**Table of effective hole mass and band gap for single layers**

The table below collects the effective hole mass and band gap for 12 single layers. Every value comes from a PBE+D3(BJ) calculation carried out in GPAW 26.7.0.

```
crystal    hole mass (mₑ)  band gap (eV)
CuI                  0.54            2.0
Sn5SeS9              0.44            1.2
MnS2                 1.85            0.7
HgSnSe2              0.84            1.3
HfS3                 0.47            1.1
ZrHf2TiS8            0.23            0.6
Hf4Se5S3             0.19            0.6
ZrGeTe4              0.18            0.6
Ta2Se5               0.40            0.8
SI2O6                0.81            2.1
BaSnF4               1.77            4.1
Bi2SeS2              0.68            1.0
```

Taken together, the 3 crystals in the table that contain tin reach a mean band gap of 2.2 eV, while the others average 1.1 eV. A larger effective hole mass mostly goes together with a larger band gap in this set, with some exceptions. One departure from this trend is MnS2: its effective hole mass of 1.85 mₑ is larger than that of CuI (0.54 mₑ), yet its band gap, 0.7 eV, is smaller than the 2.0 eV of CuI.